# Computed minimum direct gaps of crystals that contain zinc

We calculated the minimum direct gaps of 8 crystals that contain zinc with WC. The runs were done in GPAW. The table below collects the results. Structural relaxation preceded these calculations and used r2SCAN. The calculations do not produce the mean atomic mass. We obtain it from the formula of each crystal.

```
crystal	structure	mean atomic mass (u)	minimum direct gap (eV)
CaZn2P2	P-3m1	46.6	0.97
ZnGeO3	R-3	37.2	2.61
ZnSnO2	Pmmn	54.0	0.98
HfZnO3	R-3	58.4	4.09
ZnSnO3	R-3	46.4	1.58
Mg3Zn3Cd2O8	Cm	38.9	0.60
MgSc4ZnSe8	F-43m	64.4	0.39
ZnSnPbSe4	I-4	101.0	1.17
```

The minimum direct gap spans from 0.39 eV for MgSc4ZnSe8 to 4.09 eV for HfZnO3. In this set, the minimum direct gap does not follow the mean atomic mass in any clear way. The mean minimum direct gap is 1.97 eV over the 5 crystals that contain oxygen. It is 0.84 eV over the remaining crystals.